**Effective hole mass and band gap of crystals of three elements**

We report the effective hole mass and band gap of 10 crystals of three elements. The values were obtained from r2SCAN+rVV10 calculations in VASP. The calculations used structures that had previously been relaxed with PBEsol. The mean atomic mass in the table is not a result of the calculations. It follows directly from the chemical formula.

```
crystal	hole mass (mₑ)	mean atomic mass (u)	band gap (eV)
Hf2SN2 (P6_3/mmc)	0.448	83.41	1.18
Cd4HgTe5 (R3m)	0.145	128.82	0.64
ZnGeO2 (Pmc2_1)	1.011	42.50	2.40
YAlN2 (R-3m)	0.470	35.98	1.10
Li8Se3S (Pm-3m)	0.632	27.04	3.39
Al2SiO5 (Pnnm)	3.140	20.26	5.44
HfTi3O8 (Cm)	3.175	37.51	3.33
NaTlI2 (P4/mmm)	0.578	120.29	2.25
Tl2BrF (P4/mmm)	0.320	126.92	1.47
Li2MnF6 (P4_2/mnm)	5.504	20.31	3.15
```

- Across the table, the effective hole mass spans from 0.145 mₑ for Cd4HgTe5 up to 5.504 mₑ for Li2MnF6.
- A larger effective hole mass generally goes with a larger band gap, although not in every case.
- A departure from this pattern appears for YAlN2 and Tl2BrF. The effective hole mass is larger for YAlN2 (0.470 mₑ) than for Tl2BrF (0.320 mₑ), yet the band gap is smaller for YAlN2 (1.10 eV) than for Tl2BrF (1.47 eV).
- The comparison of Li2MnF6 with Li8Se3S also departs from the tendency. The effective hole mass is 5.504 mₑ for Li2MnF6 and 0.632 mₑ for Li8Se3S, so it is larger for Li2MnF6. The band gap of Li2MnF6, 3.15 eV, is nonetheless smaller than the 3.39 eV obtained for Li8Se3S.
- A similar effective hole mass does not guarantee a similar band gap. Al2SiO5 and HfTi3O8 have an effective hole mass of 3.140 mₑ and 3.175 mₑ but a band gap of 5.44 eV and 3.33 eV.